**Ionisation energy, mean nearest-neighbour distance and band gap of films with (001) faces that contain nitrogen**

The following values of ionisation energy, mean nearest-neighbour distance and band gap were obtained by calculation for 7 films with (001) faces that contain nitrogen. All calculations used LDA as implemented in CP2K 2026.2.

```
crystal	crystal structure	film	ionisation energy (eV)	mean nearest-neighbour distance (Å)	band gap (eV)
YN(001)	–	7 Å, Y at the surface	3.59	2.32	0.16
ScInN2(001)	I4_1/amd	9.1 Å	4.12	2.19	0.24
Sc2Al3N5(001)	–	10 Å, Sc at the surface	2.89	2.00	0.30
Al3In2N5(001)	–	10 Å, In at the surface	2.32	2.01	0.51
Sc2InN3(001)	Immm	9.6 Å	4.12	2.12	0.67
AlGaInN3(001)	P2_1	9.8 Å	6.38	1.89	1.69
AlN(001)	rock salt	10.1 Å	4.96	1.99	3.59
```

As a tendency, the crystals whose band gap is larger show a smaller mean nearest-neighbour distance. An exception is found in Sc2InN3(001) and Sc2Al3N5(001): the band gap of Sc2InN3(001) is larger (0.67 eV against 0.30 eV), but its mean nearest-neighbour distance of 2.12 Å is larger than the 2.00 Å of Sc2Al3N5(001).

A mean band gap of 1.52 eV is found for the 4 crystals that contain aluminium, and one of 0.36 eV for the others. The band gap ranges from 0.16 eV for YN(001) to 3.59 eV for AlN(001).